**A computational survey of formation energy, volume per atom and band gap in crystals that contain chlorine**

For 7 crystals that contain chlorine, the formation energy, volume per atom and band gap given below were computed with VASP at the PBEsol level.

<table>
<tr><th>crystal</th><th>formation energy (eV/atom)</th><th>volume per atom (Å³)</th><th>band gap (eV)</th></tr>
<tr><td>Na2Li2AgBr2Cl3 (Imm2)</td><td>-1.471</td><td>20.9</td><td>2.832</td></tr>
<tr><td>Cs3KPd2Cl8 (Fmmm)</td><td>-1.444</td><td>34.2</td><td>1.690</td></tr>
<tr><td>Mg4Cr4P4BrCl3 (Imm2)</td><td>-0.343</td><td>22.7</td><td>0.000</td></tr>
<tr><td>K3SbCl6 (Fm-3m)</td><td>-1.506</td><td>33.8</td><td>3.262</td></tr>
<tr><td>Cs4TiSnCl12 (P4/mmm)</td><td>-1.757</td><td>30.0</td><td>2.318</td></tr>
<tr><td>Cs2Pb2I3Cl3 (P-4m2)</td><td>-1.309</td><td>42.5</td><td>1.450</td></tr>
<tr><td>Rb2Sn2BrCl5 (Cmmm)</td><td>-1.406</td><td>34.1</td><td>0.588</td></tr>
</table>

Crystals with a higher formation energy tend to have a smaller band gap. A counterexample is given by Na2Li2AgBr2Cl3 and Cs4TiSnCl12. With a formation energy of -1.471 eV/atom, Na2Li2AgBr2Cl3 exceeds Cs4TiSnCl12 (-1.757 eV/atom) in this respect, but its band gap, 2.832 eV, is larger than the 2.318 eV found for Cs4TiSnCl12. The band gap ranges from 0.000 eV for Mg4Cr4P4BrCl3 to 3.262 eV for K3SbCl6. Crystals that contain bromine, 3 in number, show a mean band gap of 1.140 eV, whereas the others show a mean of 2.180 eV. Calculations of this sort leave open whether all the crystals can be produced, as some of them have not been realised beyond theory.